Point defects in crystals that contain phosphorus: change in volume per atom and distance to the site's neighbours

The following table gathers 10 point defects in crystals that contain phosphorus, together with their change in volume per atom and distance to the site's neighbours as calculated at the MACE-MPA-0 level in MACE.

```json
[
  {"crystal": "B6P5N", "crystal structure": "Cm", "defect": "Ge-doped, cell of 48 atoms", "change in volume (%)": 1.678, "mean distance to neighbours (Å)": 1.89},
  {"crystal": "LiZnP", "crystal structure": "half-Heusler", "defect": "6.25% Ga", "change in volume (%)": 0.037, "mean distance to neighbours (Å)": 2.47},
  {"crystal": "TaP", "crystal structure": "WC type", "defect": "25% Te, −1.2% biaxial strain in the (0001) plane", "change in volume (%)": 6.036, "mean distance to neighbours (Å)": 2.66},
  {"crystal": "InB3P4", "crystal structure": "P-4m2", "defect": "12.5% Se", "change in volume (%)": 3.912, "mean distance to neighbours (Å)": 2.14},
  {"crystal": "MgSnAsP", "crystal structure": "I2_12_12_1", "defect": "S-doped, cell of 32 atoms", "change in volume (%)": -1.006, "mean distance to neighbours (Å)": 2.61},
  {"crystal": "Cu3PSe4", "crystal structure": "Pmn2_1", "defect": "8.33% Hg", "change in volume (%)": 2.636, "mean distance to neighbours (Å)": 2.72},
  {"crystal": "NbP", "crystal structure": "NiAs type", "defect": "5.56% O", "change in volume (%)": -0.255, "mean distance to neighbours (Å)": 2.57},
  {"crystal": "GaInP2", "crystal structure": "Pmn2_1", "defect": "Hg-doped, cell of 32 atoms", "change in volume (%)": 1.109, "mean distance to neighbours (Å)": 2.57},
  {"crystal": "Al2In3As2P3", "crystal structure": "R3m", "defect": "16.7% Te", "change in volume (%)": 1.165, "mean distance to neighbours (Å)": 2.80},
  {"crystal": "Li4Zn4As3P", "crystal structure": "P-43m", "defect": "6.25% Ga", "change in volume (%)": 0.032, "mean distance to neighbours (Å)": 2.55}
]
```

A plot of the change in volume per atom against the distance to the site's neighbours would show the points scattered without a clear trend.